**Calculated effective electron mass and minimum direct gap of crystals that contain scandium**

Values of effective electron mass and minimum direct gap for 12 crystals that contain scandium are given below. They were calculated with VASP at the SCAN level. Structures were taken from an earlier relaxation with PBEsol. Mean atomic masses are given from the formula and are not calculation results.

| crystal | structure | electron mass (mₑ) | mean atomic mass (u) | minimum direct gap (eV) |
|---|---|---|---|---|
| ScInN2 | P4/mmm | 0.14 | 46.9 | 1.4 |
| ScAl5N6 | P3m1 | 0.97 | 22.0 | 3.4 |
| ScZnAlO4 | R3m | 0.42 | 28.8 | 3.8 |
| YSc3In3N7 | R3m | 0.54 | 47.6 | 1.7 |
| La3YSc4O12 | Im-3m | 0.63 | 43.9 | 3.1 |
| ScAlO3 | Cm | 0.88 | 24.0 | 4.9 |
| ScAlGa2O6 | Cm | 0.36 | 30.7 | 4.2 |
| LaMgScO4 | I4mm | 0.64 | 38.9 | 3.4 |
| YScGaN3 | P3m1 | 0.38 | 40.9 | 2.2 |
| ScGaN2 | R-3m | 0.39 | 35.7 | 1.7 |
| ScAl2Ga3N6 | P31m | 0.24 | 32.7 | 3.2 |
| YSc3Ga3N7 | R3m | 0.43 | 37.9 | 1.5 |

Where the mean atomic mass is higher, the minimum direct gap is mostly smaller. The tendency does not hold for La3YSc4O12 and YSc3Ga3N7. Here La3YSc4O12 has the higher mean atomic mass, 43.9 u against 37.9 u, but a larger minimum direct gap, 3.1 eV against 1.5 eV. The mean minimum direct gap is 3.9 eV for crystals that contain aluminium, of which there are 5. For the rest it is 2.1 eV. ScAlO3 has the largest minimum direct gap in the table, at 4.9 eV. ScInN2 has the smallest, at 1.4 eV.